### Mean nearest-neighbour distance, formation energy and density for a set of crystals that contain selenium

Below are the mean nearest-neighbour distance, formation energy and density of 17 crystals that contain selenium, all calculated in GPAW at the r2SCAN level.

| crystal | structure | mean nearest-neighbour distance (Å) | formation energy (eV/atom) | density (g/cm³) |
|---|---|---|---|---|
| AlAgSeS | I2_12_12_1 | 2.37 | -0.83 | 4.5 |
| ZnCuSe2 | R3m | 2.40 | -0.49 | 5.6 |
| AgAu2PSe4 | I-42m | 2.40 | 0.00 | 7.1 |
| ZnAlGaSe4 | I-4 | 2.42 | -0.88 | 4.7 |
| ZnCdCu4Ge2Se8 | Amm2 | 2.42 | -0.42 | 5.6 |
| AlGaAg2Se4 | I-4 | 2.47 | -0.64 | 5.3 |
| ZnIn2Se4 | I-4 | 2.51 | -0.76 | 5.3 |
| In3CuAs2Se2 | P-4m2 | 2.56 | -0.47 | 5.6 |
| Pt2SeS | P4/mmm | 2.57 | -0.04 | 12.2 |
| SrGeTeSe6 | P312 | 2.61 | -0.38 | 4.8 |
| MgCdSe2 | P-6m2 | 2.63 | -1.03 | 4.7 |
| GaInTeSe | Fmmm | 2.70 | -0.46 | 5.7 |
| CdPtTeSe | P4/mmm | 2.79 | -0.29 | 9.6 |
| Sn6Te2SeS3 | C2/m | 2.86 | -0.34 | 5.7 |
| SnPb2Se2S | I4mm | 2.87 | -0.58 | 7.2 |
| RbScSe2 | R-3m | 2.91 | -1.87 | 4.3 |
| NaGaTeSe | P4mm | 2.99 | -0.40 | 5.1 |

Where the density is higher, the formation energy tends to be higher too. Compare SnPb2Se2S and SrGeTeSe6: the density is 7.2 g/cm³ against 4.8 g/cm³, so higher for SnPb2Se2S, but the formation energy of SnPb2Se2S, -0.58 eV/atom, is lower than the -0.38 eV/atom of SrGeTeSe6. The formation energy ranges from -1.87 eV/atom for RbScSe2 to 0.00 eV/atom for AgAu2PSe4.